We computed Fermi velocity and density of states near the Fermi level with r2SCAN in VASP for 6 crystals of two elements, and the table gives the results. The geometries come from an earlier relaxation with LDA. The mean atomic mass simply comes from the formula and is not an output of the calculations.

```
crystal,structure,mean Fermi velocity (×10⁵ m/s),mean atomic mass (u),DOS within 0.2 eV of the Fermi level (states/eV per atom)
Au3Sn,P-6m2,12.0,177.41,0.299
GePb,R-3m,9.7,139.91,0.428
PbC,R-3m,8.0,109.61,0.328
CuPt,R-3m,7.1,129.31,0.463
TiMo,Cmmm,4.9,71.91,1.040
MoC,zinc blende,4.1,53.98,0.574
```

The density of states near the Fermi level runs from 0.299 states/eV per atom for Au3Sn up to 1.040 states/eV per atom for TiMo. On the whole, a crystal with a higher density of states near the Fermi level usually has a lower Fermi velocity. The tendency does not hold for GePb and PbC. The density of states near the Fermi level is 0.428 states/eV per atom for GePb and 0.328 states/eV per atom for PbC, while the Fermi velocity is 9.7 ×10⁵ m/s and 8.0 ×10⁵ m/s respectively, so the Fermi velocity of GePb is higher.